## Films with (11-20) faces: mean nearest-neighbour distance and minimum direct gap

This table lists the mean nearest-neighbour distance and minimum direct gap of 14 films with (11-20) faces, as calculated with PBEsol in GPAW.

```
crystal           crystal structure    film  mean nearest-neighbour distance (Å)  minimum direct gap (eV)
VGaC2(11-20)                    R3m   9.9 Å                                 1.88                    0.719
MgGeN2(11-20)                  R-3m   7.4 Å                                 2.00                    0.328
ZnSiP2(11-20)                  P3m1   7.5 Å                                 2.23                    0.946
Ga3AlAs4(11-20)                P3m1   6.0 Å                                 2.44                    0.845
NaS(11-20)                 P6_3/mmc  11.1 Å                                 2.47                    1.219
ZnCdTeSe(11-20)                P3m1   4.3 Å                                 2.47                    2.433
Al2SbAs(11-20)                 P3m1   8.4 Å                                 2.49                    1.296
Al2BiAs(11-20)                 P3m1   6.4 Å                                 2.52                    0.558
ZnCd2Te2S(11-20)               P3m1   8.6 Å                                 2.54                    1.472
InAuTe2(11-20)                 P3m1   4.5 Å                                 2.67                    1.733
AlGaBi2(11-20)                 P3m1   8.9 Å                                 2.72                    0.759
SnPb2Se3(11-20)               P-3m1   8.6 Å                                 2.80                    0.838
NaBiTe2(11-20)                  R3m   7.9 Å                                 2.88                    0.987
BaLiBi(11-20)                 P-6m2   9.7 Å                                 2.95                    0.164
```

In these data, minimum direct gap and mean nearest-neighbour distance do not appear to be related in any clear way.